### Crystals that contain silicon: density and volume per atom

This table covers density and volume per atom for 10 crystals that contain silicon. The numbers come from calculations. They were run in VASP with PBE.

| crystal | structure | density (g/cm³) | volume per atom (Å³) |
|---|---|---|---|
| SiC | P4_2/ncm | 2.68 | 12.41 |
| Hf3Si2F | I4/mmm | 8.24 | 20.52 |
| SiF2 | P4/nmm | 1.98 | 18.48 |
| Zr2Si | P6/mmm | 6.16 | 18.93 |
| WSi2 | cubic Laves | 10.01 | 13.27 |
| Al2Si | F-43m | 2.38 | 19.06 |
| RhSi3 | Cu3Au type | 5.51 | 14.09 |
| SiF5 | I4/m | 2.29 | 14.84 |
| Si2Se | cubic Laves | 4.28 | 17.47 |
| Ta2Si | antifluorite | 11.72 | 18.42 |

There is no clear trend between the volume per atom and the density. High and low values are mixed. Density in g/cm³ equals 1.6605 times the mean atomic mass over the volume per atom. The mass is in u. The volume is in Å³.